Calculated mean nearest-neighbour distance, surface energy and work function for films that contain sodium

For 10 films that contain sodium, the mean nearest-neighbour distance, surface energy and work function were calculated with PBE, using the unnamed code, and are collected in the following table.

| crystal | crystal structure | film | mean nearest-neighbour distance (Å) | surface energy (J/m²) | work function (eV) |
|---|---|---|---|---|---|
| Na2Zn(101) | I4/mcm | 9.0 Å | 2.911 | 0.27 | 2.74 |
| Na2CdSi(110) | F-43m | 12.3 Å | 2.911 | 0.30 | 2.20 |
| NaTl(001) | Fd-3m | 17.3 Å | 3.333 | 0.35 | 2.97 |
| Na6BiSb(11-20) | P-6m2 | 8.1 Å | 3.101 | 0.37 | 3.53 |
| NaHg2(10-10) | P6/mmm | 13.4 Å | 3.144 | 0.37 | 3.79 |
| NaCr2S4(110) | P2/m | 9.0 Å | 2.378 | 0.41 | 5.03 |
| Na2Au2GePb(010) | Cm | 9.3 Å | 2.763 | 0.48 | 3.67 |
| NaCu4Sb2(11-20) | R-3m | 10.7 Å | 2.635 | 0.59 | 4.16 |
| NaLaNi2O4(010) | Amm2 | 7.3 Å | 1.968 | 0.69 | 2.94 |
| NaCuO2(010) | C2/m | 5.5 Å | 1.932 | 2.11 | 5.50 |

The surface energy is highest for NaCuO2(010) (2.11 J/m²) and lowest for Na2Zn(101) (0.27 J/m²). A tendency can be seen for the surface energy to be lower where the mean nearest-neighbour distance is larger. An exception is seen with NaHg2(10-10) and Na2Zn(101): NaHg2(10-10) has the larger mean nearest-neighbour distance (3.144 Å against 2.911 Å), yet its surface energy (0.37 J/m²) is higher than that of Na2Zn(101) (0.27 J/m²). NaLaNi2O4(010) and NaCuO2(010) have nearly the same mean nearest-neighbour distance (1.968 Å and 1.932 Å), but clearly different surface energies: 0.69 J/m² and 2.11 J/m².